Crystals of space group R-3m that contain tantalum: formation energy, density of states near the Fermi level and volume per atom

The table below lists the formation energy, density of states near the Fermi level and volume per atom of 13 crystals of space group R-3m that contain tantalum, all calculated with LDA in SIESTA.

```
crystal     formation energy (eV/atom)  DOS within 0.2 eV of the Fermi level (states/eV per atom)  volume per atom (Å³)
TaGe                             0.461                                                       0.69                18.610
ZrTa                             0.265                                                       1.34                19.347
HfTa                             0.226                                                       1.32                18.986
TaNbGe2                         -0.048                                                       0.64                17.326
TaAl                            -0.055                                                       0.60                16.453
Ta2Nb3As5                       -0.166                                                       0.79                17.631
Ta2Nb2MoC5                      -0.556                                                       0.38                10.668
Ta2Nb3P5                        -0.653                                                       0.64                15.585
TaMo3N4                         -0.908                                                       0.61                 9.957
TaS2                            -1.302                                                       0.47                18.370
Ta2Nb3N5                        -1.590                                                       0.44                10.378
TaNb3N4                         -1.623                                                       0.43                10.372
Zr3TaN4                         -2.232                                                       0.33                11.264
```

On the whole, the formation energy is higher where the density of states near the Fermi level is higher. TaS2 and Ta2Nb2MoC5 show that the rule can fail. The density of states near the Fermi level is higher for TaS2 (0.47 states/eV per atom) than for Ta2Nb2MoC5 (0.38 states/eV per atom), whereas the formation energy is lower for TaS2 (-1.302 eV/atom) than for Ta2Nb2MoC5 (-0.556 eV/atom).